### Record of outward shift of the neighbours, defect formation energy and maximum shift of a host atom for point defects in crystals that contain gallium

Below: outward shift of the neighbours, defect formation energy and maximum shift of a host atom for 7 point defects in crystals that contain gallium, as calculated with r2SCAN in GPAW.

```json
[
  {"crystal": "AlGa2In2As5", "crystal structure": "Cm", "defect": "Al-on-Ga antisite (site 2 of 2), cell of 30 atoms", "mean outward shift of neighbours (Å)": 0.00, "defect formation energy (eV)": -0.364, "max. shift of a host atom (Å)": 0.01},
  {"crystal": "LuGa3", "crystal structure": "Cu3Au type", "defect": "Ga-on-Lu antisite, cell of 32 atoms", "mean outward shift of neighbours (Å)": -0.06, "defect formation energy (eV)": 1.273, "max. shift of a host atom (Å)": 0.06},
  {"crystal": "AlGa7As8", "crystal structure": "Pm", "defect": "As vacancy (site 5 of 6), cell of 31 atoms", "mean outward shift of neighbours (Å)": -0.19, "defect formation energy (eV)": 3.732, "max. shift of a host atom (Å)": 0.71},
  {"crystal": "Al2GaSbAs2", "crystal structure": "P3m1", "defect": "Ga-on-Al antisite (next to 1 As and 3 Sb), cell of 24 atoms", "mean outward shift of neighbours (Å)": -0.01, "defect formation energy (eV)": 0.112, "max. shift of a host atom (Å)": 0.02},
  {"crystal": "Ga2Te5", "crystal structure": "I4/m", "defect": "Ga vacancy, cell of 27 atoms", "mean outward shift of neighbours (Å)": 0.07, "defect formation energy (eV)": 2.201, "max. shift of a host atom (Å)": 0.23},
  {"crystal": "Al2GaAs3", "crystal structure": "P3m1", "defect": "As-on-Al antisite (site 2 of 2), cell of 24 atoms", "mean outward shift of neighbours (Å)": 0.13, "defect formation energy (eV)": 2.683, "max. shift of a host atom (Å)": 0.18},
  {"crystal": "GaB2As3", "crystal structure": "Imm2", "defect": "B vacancy, cell of 29 atoms", "mean outward shift of neighbours (Å)": -0.04, "defect formation energy (eV)": 2.012, "max. shift of a host atom (Å)": 0.18}
]
```

The defect formation energy was highest for the As vacancy in AlGa7As8 (3.732 eV) and lowest for the Al-on-Ga antisite in AlGa2In2As5 (-0.364 eV). The table showed a tendency for the defect formation energy to be higher in crystals whose maximum shift of a host atom was larger. Against this tendency, the defect formation energy of the Ga vacancy in Ga2Te5 (2.201 eV) was lower than that of the As-on-Al antisite in Al2GaAs3 (2.683 eV), even though the Ga vacancy in Ga2Te5 had the larger maximum shift of a host atom (0.23 Å against 0.18 Å). Energies of the neutral defects were referenced to the pure elements, with which atoms were exchanged.